## Results for gallium-doped crystals: distance to the site's neighbours and change in volume per atom

This table contains 11 gallium-doped crystals together with their distance to the site's neighbours and change in volume per atom. None of the values were taken from elsewhere, since I calculated all of them with PET-OMat-S in UPET 0.3.1.

```
crystal      crystal structure                      defect  mean distance to neighbours (Å)  change in volume (%)
PbTe                 rock salt  Ga-doped, cell of 32 atoms                             3.21                  -1.3
LaScAl4                   Pmma  Ga-doped, cell of 24 atoms                             2.76                  -0.2
Zr2Ti2Si3Ge                 Pm  Ga-doped, cell of 32 atoms                             2.74                   0.6
Sn                     diamond  Ga-doped, cell of 32 atoms                             2.69                  -1.5
CdSe               zinc blende  Ga-doped, cell of 32 atoms                             2.50                  -0.8
BeCdHgSe3                 P3m1  Ga-doped, cell of 24 atoms                             2.48                  -1.7
Si3Ge5                    Pmm2  Ga-doped, cell of 32 atoms                             2.46                   0.1
Zn2SeS                     R3m  Ga-doped, cell of 28 atoms                             2.42                   0.8
TaSi3C4                   P3m1  Ga-doped, cell of 32 atoms                             2.04                   1.5
MgZn2O3                   P3m1  Ga-doped, cell of 36 atoms                             1.92                   0.5
AlInCdO4                   R3m  Ga-doped, cell of 28 atoms                             1.90                  -1.4
```

Of all the crystals in the table, Ga-doped TaSi3C4 has the largest change in volume per atom (1.5 %) and Ga-doped BeCdHgSe3 the smallest (-1.7 %). For these crystals, knowing the change in volume per atom does not tell me much about the distance to the site's neighbours. Averaged over the 3 crystals that contain silicon, the change in volume per atom is 0.7 %. For the remaining crystals the average is -0.7 %.